**Computed minimum direct gaps across crystals of space group R3m that contain oxygen**

Below you'll find minimum direct gaps of 6 crystals of space group R3m that contain oxygen, as calculated with mBJ in VASP. All calculations start from structures already relaxed with PBEsol. The column for mean atomic mass doesn't depend on the calculations at all, only on the formula.

```
crystal   mean atomic mass (u)  minimum direct gap (eV)
Si3SnO8                  27.58                      5.6
MgZn3O4                  35.56                      2.9
KNbO3                    36.00                      3.8
SrTiO3                   36.70                      3.4
InGaZnO4                 44.85                      2.9
PbTiO3                   60.61                      2.7
```

In general, a higher mean atomic mass goes with a smaller minimum direct gap in this table. Not every crystal follows the trend. For SrTiO3 the mean atomic mass is 36.70 u, higher than the 35.56 u of MgZn3O4, and still its minimum direct gap (3.4 eV) is larger than that of MgZn3O4 (2.9 eV). For PbTiO3 the minimum direct gap is 2.7 eV, the smallest in the set, whereas Si3SnO8 reaches 5.6 eV, the largest.